For 8 crystals of space group P4/mmm, this entry gives density of states near the Fermi level and Fermi velocity as obtained from AM05 calculations in VASP 6.6.1. Structural relaxation preceded these calculations and was done with PBE. Mean atomic masses in the table come directly from the formulas, not from the calculations.

| crystal | DOS within 0.2 eV of the Fermi level (states/eV per atom) | mean Fermi velocity (×10⁵ m/s) | mean atomic mass (u) |
|---|---|---|---|
| ZnNi | 0.313 | 6.983 | 62 |
| Fe2CoPd | 0.754 | 3.257 | 69 |
| NbRuN2 | 0.562 | 3.920 | 55 |
| NbAlRu2 | 0.304 | 4.312 | 81 |
| Mn2ZnPd | 0.655 | 4.144 | 70 |
| ZrHfN2 | 0.310 | 10.215 | 74 |
| Ga2Co | 0.478 | 4.850 | 66 |
| Al2CoNi | 0.545 | 4.184 | 43 |

The Fermi velocity and the density of states near the Fermi level mostly move in opposite directions in this table. ZnNi runs against this tendency: its Fermi velocity of 6.983 ×10⁵ m/s is higher than that of NbAlRu2 (4.312 ×10⁵ m/s), yet its density of states near the Fermi level, 0.313 states/eV per atom, is higher than the 0.304 states/eV per atom of NbAlRu2. Among the 3 crystals that contain cobalt, the density of states near the Fermi level averages 0.592 states/eV per atom. The remaining crystals average 0.429 states/eV per atom. The density of states near the Fermi level ranges from 0.304 states/eV per atom for NbAlRu2 to 0.754 states/eV per atom for Fe2CoPd.